Table: maximum shift of a host atom and defect formation energy of point defects in crystals that contain niobium

Here are maximum shift of a host atom and defect formation energy for 12 point defects in crystals that contain niobium. None of these are measured. They were calculated with SevenNet-l3i5 in SevenNet.

```
crystal    crystal structure                                              defect  max. shift of a host atom (Å)  defect formation energy (eV)
NbP2                    C2/m                    B interstitial, cell of 37 atoms                           0.46                           0.8
Ti2NbN3               I4/mmm                        Nb vacancy, cell of 29 atoms                           0.13                           1.0
TiNbGe4                 F222         Ge vacancy (14-fold site), cell of 35 atoms                           0.30                           1.0
Hf2TaNbC4               C2/m           C vacancy (site 4 of 4), cell of 31 atoms                           0.10                           1.3
NbFeSb          half-Heusler                        Fe vacancy, cell of 23 atoms                           0.09                           1.6
Y2TaNbO8                  C2                    O interstitial, cell of 25 atoms                           0.77                           2.0
Nb3Ir                  Pm-3n                        Ir vacancy, cell of 31 atoms                           0.03                           2.2
NbSi3C4                 P3m1           C vacancy (site 2 of 4), cell of 31 atoms                           0.47                           2.8
Ta3Nb2C5                R-3m          Ta vacancy (site 1 of 2), cell of 39 atoms                           0.08                           4.0
Ta2NbCN2                  Pm          Ta vacancy (3-fold site), cell of 35 atoms                           0.22                           4.0
Nb4CN3                    Cm  Nb vacancy (next to 3 C and 3 N), cell of 23 atoms                           0.26                           4.1
BaSrNb2O6              Fm-3m                   Sr interstitial, cell of 31 atoms                           1.28                           5.3
```

The maximum shift of a host atom ranges from 0.03 Å for the Ir vacancy in Nb3Ir to 1.28 Å for the Sr interstitial in BaSrNb2O6. Defect formation energy does not tell us much about maximum shift of a host atom here. There is no clear pattern. The defect energies assume neutral defects. The reference for exchanged atoms is the pure elements.